Crystals of space group Fmm2: density of states near the Fermi level and volume per atom

This table holds density of states near the Fermi level and volume per atom for 9 crystals of space group Fmm2, all calculated in VASP at the PBEsol level.

| crystal | DOS within 0.2 eV of the Fermi level (states/eV per atom) | volume per atom (Å³) |
|---|---|---|
| FeCoPd2B2 | 0.828 | 10.235 |
| Sc2B2SbP3 | 0.614 | 18.144 |
| Fe3PdB2 | 0.603 | 9.528 |
| NbWMo5 | 0.525 | 15.673 |
| NbWMo | 0.482 | 16.075 |
| Al3InNi2 | 0.433 | 14.791 |
| VWMoSi6 | 0.331 | 13.094 |
| Si3C | 0.262 | 15.264 |
| W3Si4Ge2 | 0.125 | 13.890 |

Sorting by density of states near the Fermi level gives no recognisable pattern in volume per atom. The largest volume per atom in the table belongs to Sc2B2SbP3 (18.144 Å³), the smallest to Fe3PdB2 (9.528 Å³). Sc2B2SbP3 and Fe3PdB2 have nearly the same density of states near the Fermi level (0.614 states/eV per atom, 0.603 states/eV per atom) but clearly different volume per atom (18.144 Å³, 9.528 Å³). Not all of these crystals are known to be makeable. Some are purely hypothetical, and these calculations cannot tell which can be made.